Here we look at 10 films that contain carbon. For each one, the table gives the work function and mean nearest-neighbour distance, calculated with PBEsol using VASP.

| crystal | crystal structure | film | work function (eV) | mean nearest-neighbour distance (Å) |
|---|---|---|---|---|
| La2CCl(11-20) | R-3m | 7.6 Å | 2.44 | 2.55 |
| ZrNb2CN2(010) | Immm | 6.7 Å | 2.97 | 2.16 |
| TaNbC2(110) | P4/mmm | 8.9 Å | 3.60 | 2.13 |
| TaNbCN(100) | Pmm2 | 7.8 Å | 3.94 | 2.12 |
| Nb3MoCN2(100) | I4mm | 8.7 Å | 3.52 | 2.10 |
| ZnSnTeC(11-20) | R3m | 5.7 Å | 4.53 | 2.09 |
| TiTaCN(11-20) | R3m | 4.6 Å | 3.96 | 2.09 |
| Ta2VC3(010) | C2/c | 4.6 Å | 4.30 | 2.08 |
| VW2CN2(010) | Amm2 | 7.1 Å | 4.58 | 2.07 |
| TaC(110) | zinc blende | 15.3 Å | 4.13 | 2.05 |

Of all the crystals in the table, La2CCl(11-20) has the largest mean nearest-neighbour distance, 2.55 Å, and TaC(110) has the smallest, 2.05 Å. The work function and the mean nearest-neighbour distance tend to move in opposite directions: where the work function is larger, the mean nearest-neighbour distance is mostly smaller. The trend is not followed by ZnSnTeC(11-20) and TaC(110). The work function of ZnSnTeC(11-20) is larger (4.53 eV, against 4.13 eV for TaC(110)), while the mean nearest-neighbour distance of ZnSnTeC(11-20), at 2.09 Å, is larger than the 2.05 Å of TaC(110).